The table lists the densities of 8 crystals of two elements, calculated with PBE+D3 in JDFTx. The mean atomic mass is independent of the calculations, being determined by the formula.

```
crystal	structure	mean atomic mass (u)	density (g/cm³)
CaSi2	R-3m	32.08	2.4
SiC	wurtzite	20.05	3.2
SnO	P4/nmm	67.35	6.2
ZrB2	P6/mmm	37.61	6.2
MoSi2	I4/mmm	50.71	6.3
SnAs	rock salt	96.82	6.7
PtS2	CdI2 type	86.40	8.3
HfO2	fluorite	70.16	10.8
```

Crystals with a higher mean atomic mass tend to have a higher density as well. One departure from this trend concerns SnAs and HfO2. Although the mean atomic mass of SnAs is higher (96.82 u versus 70.16 u), its density is lower (6.7 g/cm³ versus 10.8 g/cm³). The volume per atom of SnAs is 24.0 Å³, against 10.8 Å³ for HfO2. This larger volume more than offsets the heavier atoms of SnAs, so SnAs is the less dense of the two, density being mean atomic mass over volume per atom.